## Fermi velocity, mean nearest-neighbour distance, density of states near the Fermi level and density of elemental crystals

For 6 elemental crystals we calculated the Fermi velocity, mean nearest-neighbour distance, density of states near the Fermi level and density with r2SCAN+rVV10 in VASP 6.6.1, and the results are gathered in the table below.

```
crystal,structure,mean Fermi velocity (×10⁵ m/s),mean nearest-neighbour distance (Å),DOS within 0.2 eV of the Fermi level (states/eV per atom),density (g/cm³)
Co,fcc,5.4,2.47,0.647,9.14
Pb,diamond,9.0,2.98,0.242,8.41
Bi,fcc,13.1,3.52,0.699,11.23
Sn,I4/mmm,16.4,3.26,0.494,7.46
Te,Pmc2_1,11.8,2.93,0.492,6.48
In,bcc,15.8,3.24,0.434,7.30
```

On the whole, the mean nearest-neighbour distance follows the Fermi velocity: where the Fermi velocity is higher, the mean nearest-neighbour distance tends to be larger too. Sn and Bi break the pattern: Sn has the higher Fermi velocity of the two (16.4 ×10⁵ m/s versus 13.1 ×10⁵ m/s), and still its mean nearest-neighbour distance (3.26 Å) is smaller than that of Bi (3.52 Å). The highest Fermi velocity in the table belongs to Sn (16.4 ×10⁵ m/s), and the lowest to Co (5.4 ×10⁵ m/s).